Table of mean nearest-neighbour distance and formation energy for crystals of space group P2/m that contain sulfur

For 14 crystals of space group P2/m that contain sulfur we calculated the mean nearest-neighbour distance and formation energy with rev-vdW-DF2 in VASP, and the results are gathered in the table below. Unlike the other columns, the mean atomic mass comes straight from the formula rather than from the calculations.

<table>
<tr><th>crystal</th><th>mean nearest-neighbour distance (Å)</th><th>formation energy (eV/atom)</th><th>mean atomic mass (u)</th></tr>
<tr><td>Mn2TeSeS2</td><td>2.3979</td><td>−0.5073</td><td>63.43</td></tr>
<tr><td>PdPtS4</td><td>2.3998</td><td>−0.4063</td><td>71.62</td></tr>
<tr><td>PtMoS4</td><td>2.4152</td><td>−0.4639</td><td>69.88</td></tr>
<tr><td>TiPtS4</td><td>2.4169</td><td>−0.8957</td><td>61.86</td></tr>
<tr><td>Ti2TaReS8</td><td>2.4209</td><td>−1.1206</td><td>59.95</td></tr>
<tr><td>NbPtS4</td><td>2.4339</td><td>−0.6896</td><td>69.37</td></tr>
<tr><td>PtSnS4</td><td>2.4388</td><td>−0.5191</td><td>73.67</td></tr>
<tr><td>TaNb2ReS8</td><td>2.4501</td><td>−0.9845</td><td>67.45</td></tr>
<tr><td>HfPdS4</td><td>2.4519</td><td>−0.9560</td><td>68.86</td></tr>
<tr><td>TaReSn2S8</td><td>2.4600</td><td>−0.5870</td><td>71.75</td></tr>
<tr><td>ZrPdS4</td><td>2.4607</td><td>−0.9341</td><td>54.31</td></tr>
<tr><td>TiPtTe2S2</td><td>2.5301</td><td>−0.6809</td><td>93.71</td></tr>
<tr><td>ZrSeS</td><td>2.6101</td><td>−1.5365</td><td>67.42</td></tr>
<tr><td>Hf2TeSeS2</td><td>2.6198</td><td>−1.3858</td><td>104.61</td></tr>
</table>

The mean nearest-neighbour distance ranges from 2.3979 Å for Mn2TeSeS2 up to 2.6198 Å for Hf2TeSeS2. Sorting the table by formation energy shows the mean nearest-neighbour distance mostly falling, so crystals with a higher formation energy usually have a smaller mean nearest-neighbour distance. TiPtTe2S2 and Ti2TaReS8 break the pattern: TiPtTe2S2 has the higher formation energy of the two (−0.6809 eV/atom versus −1.1206 eV/atom), and still its mean nearest-neighbour distance (2.5301 Å) is larger than that of Ti2TaReS8 (2.4209 Å). Calculations of this kind do not tell us whether all of these crystals can actually be made, and some of them exist only on paper.